A table of change in volume per atom and maximum gap near the Fermi level for point defects in crystals that contain oxygen

Each row of the table below is one of 9 point defects in crystals that contain oxygen. The columns give the change in volume per atom and maximum gap near the Fermi level, which we calculated with N12 in VASP.

```
crystal      crystal structure                      defect  change in volume (%)  max. gap near the Fermi level (eV)
BaSrCa2Sb2O               I4mm   N-doped, cell of 35 atoms                 0.304                                0.41
InAgO2                    R-3m  Hg-doped, cell of 28 atoms                 1.484                                0.43
WO3                     P6/mmm                    11.1% Ti                 0.493                                0.76
AlAgO2                P6_3/mmc  Pb-doped, cell of 32 atoms                 6.914                                0.80
BaNiO3                  P6_3mc  Co-doped, cell of 30 atoms                -0.210                                0.84
LiNbO3                     R3c                    12.5% Ru                -0.238                                1.58
LaAlO3                    R-3c  Sc-doped, cell of 40 atoms                -0.692                                3.69
TaInO4                    P2/c  Zn-doped, cell of 24 atoms                -1.018                                3.77
ZrSiO4                I4_1/amd   B-doped, cell of 48 atoms                -1.240                                4.36
```

Looking down the maximum gap near the Fermi level column, we found the largest value for B-doped ZrSiO4 (4.36 eV) and the smallest for N-doped BaSrCa2Sb2O (0.41 eV). When we sorted the crystals by change in volume per atom, the maximum gap near the Fermi level mostly went the other way: where the change in volume per atom was larger, the maximum gap near the Fermi level was usually smaller. Not all crystals followed this. Compared with N-doped BaSrCa2Sb2O, Pb-doped AlAgO2 had a larger change in volume per atom, 6.914 % against 0.304 %, and still a larger maximum gap near the Fermi level, 0.80 eV against 0.41 eV.